# Computed volume per atom, density and formation energy of crystals of two elements

Using MACE-MPA-0 within MACE 0.3.16, we calculated the volume per atom, density and formation energy of 9 crystals of two elements. The results are collected in the table. The mean atomic mass is not a computed quantity but follows directly from the chemical formula.

| crystal | mean atomic mass (u) | volume per atom (Å³) | density (g/cm³) | formation energy (eV/atom) |
|---|---|---|---|---|
| SiO2 (I4_1/amd) | 20 | 8.9 | 3.72 | −2.716 |
| NbB2 (I4_1/amd) | 38 | 9.4 | 6.76 | −0.725 |
| CrMo2 (P-3m1) | 81 | 15.1 | 8.96 | 0.417 |
| NbNi3 (Pmmn) | 67 | 12.5 | 8.96 | −0.298 |
| Hg2O (Pn-3m) | 139 | 24.8 | 9.32 | 0.110 |
| HfSn (P2_13) | 149 | 22.7 | 10.89 | −0.284 |
| HfFe (WC type) | 117 | 16.5 | 11.77 | 0.184 |
| Pd3Ir2 (Immm) | 141 | 14.8 | 15.79 | 0.152 |
| Pt2B (P4/mmm) | 134 | 13.1 | 16.99 | −0.060 |

Of all entries, Hg2O shows the largest volume per atom, 24.8 Å³, whereas the volume per atom of SiO2, 8.9 Å³, is the smallest. Crystals with a larger volume per atom tend to have a higher mean atomic mass. This tendency is not without exceptions. Although CrMo2 has the larger volume per atom (15.1 Å³ against 13.1 Å³ for Pt2B), its mean atomic mass of 81 u is lower than that of Pt2B, 134 u.